The table lists transverse speed of sound, effective hole mass and minimum optical phonon frequency for 12 crystals of three elements. All values were calculated with PBE in GPAW.

| crystal | transverse speed of sound (km/s) | hole mass (mₑ) | min. optical phonon at Γ (cm⁻¹) |
|---|---|---|---|
| ZnSiN2 (P3m1) | 4.42 | 0.6 | 164.2 |
| ZnBeS2 (P3m1) | 3.60 | 0.6 | 111.0 |
| Li4SeS (R-3m) | 3.57 | 0.6 | 111.3 |
| AlAsO3 (R3m) | 3.21 | 1.4 | 248.2 |
| GaAlAs2 (R3m) | 3.04 | 0.1 | 65.6 |
| TaFeSb (half-Heusler) | 2.83 | 1.0 | 176.5 |
| AlInAs2 (P-4m2) | 2.63 | 0.1 | 70.3 |
| YGaN2 (P-4m2) | 2.62 | 1.5 | 160.7 |
| NaLiTe (P4/nmm) | 2.03 | 0.5 | 69.1 |
| Cd2SeS (P-4m2) | 1.80 | 0.2 | 48.2 |
| Rb3I2Br (P-3m1) | 1.26 | 1.5 | 35.3 |
| RbPbI3 (cubic perovskite) | 1.20 | 0.1 | -29.7 |

The minimum optical phonon frequency follows the transverse speed of sound in most cases. A higher transverse speed of sound tends to mean a higher minimum optical phonon frequency. An example that breaks the trend is ZnBeS2, whose transverse speed of sound of 3.60 km/s is higher than the 2.83 km/s of TaFeSb, but whose minimum optical phonon frequency of 111.0 cm⁻¹ is lower than the 176.5 cm⁻¹ of TaFeSb. AlAsO3 has the highest minimum optical phonon frequency in the table, 248.2 cm⁻¹. RbPbI3 has the lowest minimum optical phonon frequency, -29.7 cm⁻¹. Some frequencies below may be negative. These are imaginary frequencies, and they mean the structure is not stable in this form.